**Band gap, electron affinity and ionisation energy of films with (100) faces**

All of the numbers in the following table come from calculations with PBE+D4, run in VASP. They give the band gap, electron affinity and ionisation energy of 8 films with (100) faces. The geometry of each crystal was taken from a previous relaxation, which used PBEsol as its method.

```
crystal	crystal structure	film	band gap (eV)	electron affinity (eV)	ionisation energy (eV)
Al2O3(100)	C2/m	11.5 Å	4.4	2.490	6.9
BaHCl(100)	P4/nmm	10.9 Å	3.4	1.201	4.6
Ga2PN(100)	Pmn2_1	3.5 Å	2.6	2.995	5.6
BaAl2Te4(100)	I422	4.2 Å	2.1	3.168	5.2
MgZn2Te3(100)	–	11 Å, Te at the surface	2.0	3.328	5.3
Mg5Zn10Te9Se6(100)	–	11 Å, Se at the surface	1.6	3.807	5.4
Ga3Sb2As(100)	I-4m2	8.4 Å	0.4	4.077	4.5
CsLaCdN2(100)	Cmc2_1	7.4 Å	0.3	2.184	2.5
```

There is a clear trend between the ionisation energy and the band gap. On the whole, the crystals with a higher ionisation energy also show a larger band gap. Not every pair follows the trend, however. Mg5Zn10Te9Se6(100) has a higher ionisation energy than BaHCl(100), with 5.4 eV compared with 4.6 eV, but its band gap of 1.6 eV is smaller than the 3.4 eV of BaHCl(100). Of all the crystals listed, Al2O3(100) has the highest ionisation energy (6.9 eV) and CsLaCdN2(100) the lowest (2.5 eV).